## Oxygen-doped crystals that contain fluorine and their change in volume per atom and distance to the site's neighbours

The table lists the change in volume per atom and distance to the site's neighbours of 7 oxygen-doped crystals that contain fluorine, calculated with MACE-MPA-0 in MACE 0.3.16.

```
crystal  crystal structure                                                            defect  change in volume (%)  mean distance to neighbours (Å)
BaIF                P4/nmm                                         O-doped, cell of 24 atoms                 1.848                            2.603
CsLaNF                 R3m                                         O-doped, cell of 28 atoms                 1.010                            2.467
MgF2              P4_2/mnm  O-doped, −1% biaxial strain in the (001) plane, cell of 24 atoms                 0.655                            2.037
SrF2              fluorite                                         O-doped, cell of 24 atoms                 0.453                            2.550
Cu2NF                P-4m2                                         O-doped, cell of 32 atoms                 0.444                            1.948
Li4NF               I4_1/a                                         O-doped, cell of 48 atoms                -0.201                            2.091
MnCoF4                Cmm2                                         O-doped, cell of 24 atoms                -2.333                            1.981
```

Across the table, the distance to the site's neighbours spans from 1.948 Å for O-doped Cu2NF up to 2.603 Å for O-doped BaIF. In most cases, the crystals with the larger change in volume per atom also have the larger distance to the site's neighbours. A departure from this pattern appears for O-doped CsLaNF and O-doped SrF2. The change in volume per atom is larger for O-doped CsLaNF (1.010 %) than for O-doped SrF2 (0.453 %), yet the distance to the site's neighbours is smaller for O-doped CsLaNF (2.467 Å) than for O-doped SrF2 (2.550 Å).